### Crystals that contain tellurium: band gaps

We calculate the band gaps of 17 crystals that contain tellurium with HSE03, running VASP 6.6.1, and collect the results in this table. A prior relaxation with PBEsol provides the crystal structures for these calculations. The calculations do not produce the mean atomic mass. We compute it from the formula.

| crystal | mean atomic mass (u) | band gap (eV) |
|---|---|---|
| MgTe (wurtzite) | 76 | 3.1 |
| MgTe (zinc blende) | 76 | 3.1 |
| Cs2TeBr3Cl3 (R3m) | 82 | 2.8 |
| Mg3CdTe2SeS (Pmm2) | 69 | 2.2 |
| Zn3Cd2Te5 (R3m) | 106 | 1.5 |
| Mg2HgTe2Se (I-4m2) | 97 | 1.4 |
| BaBeTe2 (P3m1) | 100 | 1.4 |
| Zn2TeS (P3m1) | 73 | 1.1 |
| CdPbTeSe (P3m1) | 132 | 1.0 |
| B2Te5 (I4/m) | 94 | 1.0 |
| Mg3Te2Se (P-6m2) | 68 | 0.9 |
| HgZnTe2 (P-4m2) | 130 | 0.8 |
| Cd2HgTe2Se (I-4m2) | 127 | 0.6 |
| CdTe (rock salt) | 120 | 0.0 |
| HgPb3Te3S (P3m1) | 155 | 0.0 |
| GaInTe2 (I4/mcm) | 110 | 0.0 |
| PrTaTe (P4/nmm) | 150 | 0.0 |

Averaged over the 5 crystals that contain magnesium, the band gap comes to 2.1 eV. The other crystals give a mean of 0.8 eV. A larger band gap generally goes with a lower mean atomic mass in this table. The tendency does not hold for Zn3Cd2Te5 and Mg3Te2Se. Although Zn3Cd2Te5 has a larger band gap (1.5 eV, against 0.9 eV for Mg3Te2Se), its mean atomic mass of 106 u is higher than the 68 u of Mg3Te2Se.